The table lists surface energy, ionisation energy, net spin moment per atom and electron affinity for 9 films that contain sulfur. All values were calculated with PBEsol in GPAW.

| crystal | crystal structure | film | surface energy (J/m²) | ionisation energy (eV) | net moment per atom (μB) | electron affinity (eV) |
|---|---|---|---|---|---|---|
| CrAgS2(11-20) | R3m | 6.9 Å | 0.7 | 4.8 | 0.750 | 4.72 |
| Mn2SeS(11-20) | P3m1 | 4.0 Å | 0.4 | 4.7 | 2.498 | 4.50 |
| RbFeS2(001) | C2/c | 9.5 Å | 0.5 | 4.5 | 0.500 | 4.39 |
| MnZnS2(11-20) | P3m1 | 3.8 Å | 0.4 | 5.2 | 1.250 | 4.38 |
| MnCdSeS(11-20) | R3m | 3.8 Å | 0.3 | 4.7 | 1.250 | 4.36 |
| MnCd2S3(010) | Imm2 | 6.0 Å | 0.5 | 4.9 | 0.833 | 4.15 |
| NaCrS2(11-20) | P-3m1 | 7.0 Å | 0.9 | 4.1 | 0.750 | 4.04 |
| BaFe2S2O(100) | Pmmn | 5.8 Å | 0.4 | 3.5 | 1.105 | 3.52 |
| KMnCuS2(100) | I-4m2 | 3.9 Å | 0.5 | 3.2 | 1.000 | 3.05 |

The largest net spin moment per atom is that of Mn2SeS(11-20), at 2.498 μB. The smallest net spin moment per atom is that of RbFeS2(001), at 0.500 μB. Surface energy and net spin moment per atom tend to move in opposite directions. Where the surface energy is higher, the net spin moment per atom is mostly smaller.

Compare CrAgS2(11-20) with RbFeS2(001). CrAgS2(11-20) has the higher surface energy (0.7 J/m² against 0.5 J/m²), but its net spin moment per atom is larger (0.750 μB against 0.500 μB). Mean net spin moment per atom: 1.366 μB for the 5 crystals that contain manganese, 0.776 μB for the rest.